Data on crystals that contain oxygen: minimum direct gap, effective hole mass and effective electron mass

For 11 crystals that contain oxygen, the minimum direct gap, effective hole mass and effective electron mass were calculated with optB88-vdW using SIESTA, and the results are given below. Before these calculations, all structures had been relaxed with r2SCAN. The mean atomic mass is not a calculated result but follows from the formula.

```
crystal,structure,mean atomic mass (u),minimum direct gap (eV),hole mass (mₑ),electron mass (mₑ)
AlGaIn2S5O,Cm,50.26,0.692,1.203,0.2
Ba3In2O6,I4/mmm,67.06,1.427,1.003,0.3
AgTcO4,I4_1/a,44.81,1.687,2.083,1.1
HfSnO3,cubic perovskite,69.04,1.866,0.403,0.3
HfGe3O8,P-42m,43.70,1.872,1.681,0.3
Ba2ZrSnO6,P4/mmm,58.06,2.411,1.253,0.3
Sr2HfPbO6,Fm-3m,65.69,2.534,1.295,0.3
Lu4Ti3O12,R-3,54.50,2.723,0.939,1.4
TiSi2GeO8,P3,25.39,4.447,2.067,3.1
ZrSi2GeO8,P3,29.00,4.830,2.479,1.0
HfSi2GeO8,P3,36.27,4.831,2.309,0.9
```

Crystals with a higher mean atomic mass mostly have a smaller effective hole mass. Sr2HfPbO6 departs from this pattern relative to AlGaIn2S5O. Its mean atomic mass is higher, 65.69 u against 50.26 u, while its effective hole mass is larger, 1.295 mₑ against 1.203 mₑ. Replacing one element with the next of its group changes the effective hole mass without a steady direction: TiSi2GeO8 2.067 mₑ, ZrSi2GeO8 2.479 mₑ, HfSi2GeO8 2.309 mₑ.

Some of these crystals exist only on paper. Calculations like these do not show whether they can be made.